### Formation energy and mean nearest-neighbour distance of crystals that contain vanadium

In the following table, 7 crystals that contain vanadium are compared by their formation energy and mean nearest-neighbour distance. These values come from calculations with rev-vdW-DF2 in VASP. These results do not show whether each crystal can be produced in practice, and some of the structures exist only on paper.

```
crystal    structure  formation energy (eV/atom)  mean nearest-neighbour distance (Å)
VCoTe4         P-6m2                      -0.187                               2.6326
VTe2        P6_3/mmc                      -0.297                               2.7029
VPtTe2Se2       P3m1                      -0.384                               2.6009
Ti2VWSi8        C222                      -0.456                               2.5014
VSnSe3S         P3m1                      -0.492                               2.5791
Nb3VC4         Pm-3m                      -0.504                               2.2142
VSn2SbO6        Amm2                      -1.705                               1.9709
```

The largest mean nearest-neighbour distance is found for VTe2 and the smallest for VSn2SbO6, with values of 2.7029 Å and 1.9709 Å. As a rough trend, the mean nearest-neighbour distance is larger for crystals whose formation energy is higher. VCoTe4 and VTe2 go against this tendency. VCoTe4 has the higher formation energy of the two (-0.187 eV/atom against -0.297 eV/atom), but its mean nearest-neighbour distance (2.6326 Å) is smaller than that of VTe2 (2.7029 Å).